The mean nearest-neighbour distance and formation energy of crystals of space group Pm

The following table gives calculated mean nearest-neighbour distance and formation energy for 18 crystals of space group Pm. The calculations used PET-OMat-S as implemented in UPET.

```json
[
  {"crystal": "Si3Sn5C4", "mean nearest-neighbour distance (Å)": 2.046, "formation energy (eV/atom)": 0.588},
  {"crystal": "Si6GeC5", "mean nearest-neighbour distance (Å)": 1.880, "formation energy (eV/atom)": 0.307},
  {"crystal": "SiGe3Pb4", "mean nearest-neighbour distance (Å)": 2.627, "formation energy (eV/atom)": 0.296},
  {"crystal": "Si8GeSnC6", "mean nearest-neighbour distance (Å)": 1.970, "formation energy (eV/atom)": 0.191},
  {"crystal": "GeSn2Pb", "mean nearest-neighbour distance (Å)": 2.768, "formation energy (eV/atom)": 0.142},
  {"crystal": "Si5Ge3", "mean nearest-neighbour distance (Å)": 2.395, "formation energy (eV/atom)": 0.023},
  {"crystal": "Fe3NiSb3As5", "mean nearest-neighbour distance (Å)": 2.411, "formation energy (eV/atom)": -0.132},
  {"crystal": "Si3GeSnPbN8", "mean nearest-neighbour distance (Å)": 1.812, "formation energy (eV/atom)": -0.250},
  {"crystal": "MnCoTe2S2", "mean nearest-neighbour distance (Å)": 2.365, "formation energy (eV/atom)": -0.291},
  {"crystal": "ZrSn2N4", "mean nearest-neighbour distance (Å)": 2.058, "formation energy (eV/atom)": -0.311},
  {"crystal": "Co2Pd2SiGe", "mean nearest-neighbour distance (Å)": 2.358, "formation energy (eV/atom)": -0.378},
  {"crystal": "Pd3PtGe4", "mean nearest-neighbour distance (Å)": 2.514, "formation energy (eV/atom)": -0.459},
  {"crystal": "Al4Ga4P3N5", "mean nearest-neighbour distance (Å)": 2.009, "formation energy (eV/atom)": -0.565},
  {"crystal": "KNaH2S2", "mean nearest-neighbour distance (Å)": 1.861, "formation energy (eV/atom)": -0.730},
  {"crystal": "HfTi7Si7Ge", "mean nearest-neighbour distance (Å)": 2.510, "formation energy (eV/atom)": -0.744},
  {"crystal": "Zr4Pd3PtSi4", "mean nearest-neighbour distance (Å)": 2.588, "formation energy (eV/atom)": -1.047},
  {"crystal": "ZrSi2N4", "mean nearest-neighbour distance (Å)": 1.798, "formation energy (eV/atom)": -1.065},
  {"crystal": "Y4Sc2GaInN8", "mean nearest-neighbour distance (Å)": 2.314, "formation energy (eV/atom)": -1.299}
]
```

The formation energy is highest for Si3Sn5C4, with 0.588 eV/atom, and lowest for Y4Sc2GaInN8, with −1.299 eV/atom. The mean nearest-neighbour distance does not follow the formation energy in any evident manner here. A close match in formation energy between KNaH2S2 (−0.730 eV/atom) and HfTi7Si7Ge (−0.744 eV/atom) does not extend to the mean nearest-neighbour distance, which is 1.861 Å and 2.510 Å respectively.